Crystals that contain indium: calculated band gaps

This table collects calculated band gaps for 11 crystals that contain indium, obtained with LDA in CP2K 2026.2. The geometries used here come from an earlier relaxation with PBEsol. The mean atomic mass is fixed by the formula of each crystal.

| crystal | structure | mean atomic mass (u) | band gap (eV) |
|---|---|---|---|
| YAl2InN4 | Pmm2 | 39.2 | 1.0 |
| Al3In2Sb5 | R3m | 91.9 | 0.5 |
| Al2Ga4In6As9N3 | P3m1 | 72.4 | 0.0 |
| InAlSb2 | Cm | 96.3 | 0.0 |
| In2O3 | Ia-3 | 55.5 | 0.9 |
| AlInO3 | R3 | 38.0 | 2.3 |
| ScGaInN3 | P3m1 | 45.3 | 1.4 |
| Sc4AlInN6 | C2/m | 33.8 | 0.8 |
| In4Cu4Te3SeS4 | P1 | 81.5 | 0.0 |
| AlIn2B3N6 | P31m | 31.1 | 2.1 |
| Cs2InAgF6 | Fm-3m | 60.2 | 1.7 |

The mean atomic mass tends to fall as the band gap rises across the table. Compared with Sc4AlInN6, Cs2InAgF6 goes against the tendency. Its band gap is larger (1.7 eV against 0.8 eV), but its mean atomic mass is higher (60.2 u against 33.8 u).

A calculated result does not prove that a crystal can be made. Some of the crystals in this set exist only on paper.